Below are calculated surface energy, work function and mean nearest-neighbour distance for 16 films that contain lanthanum. The method throughout is PBE, and the code is GPAW.

```
crystal          crystal structure    film  surface energy (J/m²)  work function (eV)  mean nearest-neighbour distance (Å)
LaCo2Ge2(101)               I4/mmm   3.8 Å                  1.337                4.21                               2.2835
LaAu2Si2(100)               I4/mmm   6.6 Å                  1.082                4.15                               2.6386
LaRhSi3(100)                  I4mm   4.3 Å                  1.206                4.08                               2.5585
LaBi(110)                rock salt  14.1 Å                  0.843                3.47                               3.2725
LaB5P(110)                    P4mm   8.9 Å                  1.895                3.93                               1.8669
LaRhGe3(100)                  I4mm   4.5 Å                  0.963                4.20                               2.6340
LaIrGe3(100)                  I4mm   6.7 Å                  0.966                4.03                               2.5953
NaLaGa8(010)                  C2/m   6.6 Å                  0.645                3.93                               2.7707
LaMgAlAu(110)                F-43m   7.6 Å                  0.805                3.52                               2.9714
LaPt2SiGe(100)              P4/nmm   6.5 Å                  1.167                3.96                               2.6058
LaCu2Ge2(100)               I4/mmm   6.4 Å                  1.274                3.91                               2.5955
LaRu2P2(100)                I4/mmm   8.1 Å                  1.546                4.08                               2.4725
LaIr2As2(110)               P4/nmm   6.5 Å                  1.008                3.87                               2.6000
LaMn2Si2(101)               I4/mmm   7.5 Å                  1.602                4.36                               2.4751
LaPt2Si2(100)               P4/nmm   8.6 Å                  1.145                4.00                               2.5796
LaAl2Ge2(11-20)              P-3m1   6.5 Å                  0.823                3.63                               2.6634
```

No crystal in the table has a surface energy above that of LaB5P(110) (1.895 J/m²) or below that of NaLaGa8(010) (0.645 J/m²). Where the surface energy is higher, the mean nearest-neighbour distance is usually smaller. An exception to watch for is LaPt2SiGe(100). Its surface energy of 1.167 J/m² is above the 0.966 J/m² of LaIrGe3(100), and still its mean nearest-neighbour distance (2.6058 Å) is larger than that of LaIrGe3(100) (2.5953 Å).